I used the unnamed code with r2SCAN to calculate the net spin moment per atom and density of states near the Fermi level of 13 films that contain iron, and the table lists the results. All structures had first been relaxed using PBE.

| crystal | crystal structure | film | net moment per atom (μB) | DOS within 0.2 eV of the Fermi level (states/eV per atom) |
|---|---|---|---|---|
| FeB(010) | – | 7 Å, Fe at the surface | 0.977 | 0.509 |
| TiFeB2(100) | Pmn2_1 | 7.5 Å | 0.315 | 0.499 |
| GaFe3(111) | Cu3Au type | 4.2 Å | 2.051 | 0.785 |
| FeHgPt2(110) | P4/mmm | 4.1 Å | 1.034 | 0.434 |
| Fe3Ge(111) | Cu3Au type | 10.5 Å | 1.938 | 0.718 |
| Fe3CoNiPt(010) | Amm2 | 3.7 Å | 2.073 | 0.959 |
| ScTaFeCo(110) | P4mm | 8.7 Å | 0.330 | 0.661 |
| KFe2As2(101) | I4/mmm | 7.2 Å | 1.063 | 0.647 |
| AlFe6AsN2(100) | I-42m | 5.2 Å | 1.411 | 0.655 |
| Fe2Ni(001) | I4/mmm | 5.5 Å | 2.201 | 0.869 |
| Fe3Si(110) | Fm-3m | 9.9 Å | 1.766 | 0.740 |
| Fe2CoNi(100) | Imm2 | 6.2 Å | 2.134 | 0.705 |
| FeCo3B2(110) | Fmm2 | 5.5 Å | 1.122 | 0.592 |

Fe3CoNiPt(010) has the highest density of states near the Fermi level in the table, at 0.959 states/eV per atom, while FeHgPt2(110) has the lowest, at 0.434 states/eV per atom. Where one crystal has a larger net spin moment per atom than another, its density of states near the Fermi level is in most cases higher too. The tendency does not hold for FeCo3B2(110) and ScTaFeCo(110). The net spin moment per atom is 1.122 μB for FeCo3B2(110) and 0.330 μB for ScTaFeCo(110), so it is larger for FeCo3B2(110), whereas the density of states near the Fermi level of FeCo3B2(110) (0.592 states/eV per atom) is lower than that of ScTaFeCo(110) (0.661 states/eV per atom). Averaged over the 3 crystals that contain nickel, the density of states near the Fermi level is 0.844 states/eV per atom. For the rest of the table, the mean is 0.624 states/eV per atom.